### Calculated band gaps for crystals with the wurtzite structure

Calculated band gaps for 7 crystals with the wurtzite structure are tabulated here. Method: HSE06, program: VASP 6.6.1. Relaxation was done separately, with PBEsol, ahead of these calculations. The mean atomic mass is not a calculated result. It follows from the formula.

```
crystal,band gap (eV),mean atomic mass (u)
SiGe,1.010,50.36
CuO,0.000,39.77
HgSe,0.000,139.78
AlAs,2.448,50.95
CuI,2.733,95.22
BAs,1.801,42.87
AuH,0.000,98.99
```

No clear link between the mean atomic mass and the band gap is visible here. With almost equal mean atomic mass, 50.36 u for SiGe and 50.95 u for AlAs, the two still differ clearly in band gap, at 1.010 eV and 2.448 eV.